Minimum direct gap, mean nearest-neighbour distance and ionisation energy for films with (110) faces

The table lists 6 films with (110) faces with their minimum direct gap, mean nearest-neighbour distance and ionisation energy, calculated with LDA in CP2K.

| crystal | crystal structure | film | minimum direct gap (eV) | mean nearest-neighbour distance (Å) | ionisation energy (eV) |
|---|---|---|---|---|---|
| In2SbAs(110) | I-42d | 13.4 Å | 0.520 | 2.6570 | 4.782 |
| ZnTe(110) | zinc blende | 17.1 Å | 1.692 | 2.5858 | 5.192 |
| GaP(110) | zinc blende | 7.7 Å | 1.733 | 2.3160 | 5.457 |
| BAs(110) | zinc blende | 11.9 Å | 1.172 | 2.0219 | 5.254 |
| BP(110) | zinc blende | 16.0 Å | 1.361 | 1.9241 | 5.639 |
| GaN(110) | zinc blende | 11.3 Å | 1.617 | 1.9040 | 6.060 |

Mean nearest-neighbour distance: maximum for In2SbAs(110) (2.6570 Å), minimum for GaN(110) (1.9040 Å). A tendency is seen for the mean nearest-neighbour distance to be smaller in crystals whose ionisation energy is higher. Against the tendency, the mean nearest-neighbour distance of GaP(110) is larger than that of BAs(110) (2.3160 Å against 2.0219 Å), although GaP(110) has the higher ionisation energy (5.457 eV against 5.254 eV).